We calculated the formation energy and mean nearest-neighbour distance of 11 crystals that contain cobalt with PBE in VASP 6.6.1 and give the results in the table.

```
crystal	formation energy (eV/atom)	mean nearest-neighbour distance (Å)
MnCoNi3Pd3 (P-4m2)	-0.054	2.574
TiCo4W (F-43m)	-0.114	2.471
TiCo6Mo (P-6m2)	-0.165	2.469
Fe3Co (Cmmm)	-0.012	2.453
Ta4CoNi3Si4 (Pm)	-0.687	2.407
CoPdIr2Si8 (R-3m)	-0.415	2.399
CoPtSi2 (P2_1)	-0.427	2.365
CoPtSi4 (R-3m)	-0.462	2.341
Co3Ni2Si10 (R-3m)	-0.443	2.300
Co3Ni5Si8 (Pm)	-0.525	2.283
K2CoNiO4 (P-3m1)	-1.067	2.156
```

As a tendency, the crystals with the larger mean nearest-neighbour distances are also those with the higher formation energies, with some exceptions. One case against the tendency: Ta4CoNi3Si4 has a mean nearest-neighbour distance of 2.407 Å and Co3Ni2Si10 one of 2.300 Å, but the formation energy of Ta4CoNi3Si4 (-0.687 eV/atom) is lower than that of Co3Ni2Si10 (-0.443 eV/atom). The 5 crystals that contain nickel have a mean formation energy of -0.555 eV/atom, the others one of -0.266 eV/atom.